Table of net spin moment per atom and density for crystals that contain hafnium

This page collects the calculated net spin moment per atom and density of 12 crystals that contain hafnium, obtained with PBE in VASP.

| crystal | structure | net moment per atom (μB) | density (g/cm³) |
|---|---|---|---|
| Hf3MoSi4 | Pm | 0.067 | 9.392 |
| Zr2HfVS8 | C2/m | 0.083 | 4.148 |
| Hf3V2N5 | R-3m | 0.144 | 11.089 |
| HfTiV2O8 | P2 | 0.167 | 5.273 |
| HfRuSn2O6 | Fm-3m | 0.200 | 7.728 |
| Hf2VWO8 | C2/m | 0.245 | 8.267 |
| Zr2HfCrN4 | P4mm | 0.354 | 8.511 |
| HfNbCrN3 | I4mm | 0.368 | 9.441 |
| Hf2CrMoN4 | P4mm | 0.403 | 10.822 |
| HfCoO3 | R-3 | 0.600 | 8.149 |
| BaEuHfTiO6 | F-43m | 0.700 | 7.545 |
| HfCr3N4 | Pm-3m | 1.059 | 8.170 |

The largest net spin moment per atom belongs to HfCr3N4 at 1.059 μB, the smallest net spin moment per atom to Hf3MoSi4 at 0.067 μB. The net spin moment per atom says little about the density in this set of crystals.